**Calculated lattice parameter b, band gap and lattice parameter a of crystals of space group P2_1/m that contain iodine**

This table gives lattice parameter b, band gap and lattice parameter a for 6 crystals of space group P2_1/m that contain iodine, all values calculated with PBE+D3(BJ) in VASP 6.6.1.

| crystal | b (Å) | band gap (eV) | a (Å) |
|---|---|---|---|
| Sb2SeSI2 | 4.08 | 1.357 | 8.53 |
| BiSbSe2I2 | 4.16 | 1.251 | 8.63 |
| SbAsS2I2 | 3.94 | 0.932 | 8.37 |
| CuAgI2 | 4.19 | 1.147 | 6.06 |
| MgHgI4 | 4.36 | 1.600 | 8.66 |
| SbSI | 4.05 | 1.330 | 9.30 |

Among these crystals the lattice parameter a is largest for SbSI (9.30 Å) and smallest for CuAgI2 (6.06 Å). Crystals with a larger band gap generally have a larger lattice parameter a. Sb2SeSI2 departs from this: its band gap is larger than that of BiSbSe2I2 (1.357 eV against 1.251 eV), yet its lattice parameter a is smaller (8.53 Å against 8.63 Å). Crystals that contain sulfur, 3 in number, average a lattice parameter a of 8.73 Å, the others 7.78 Å.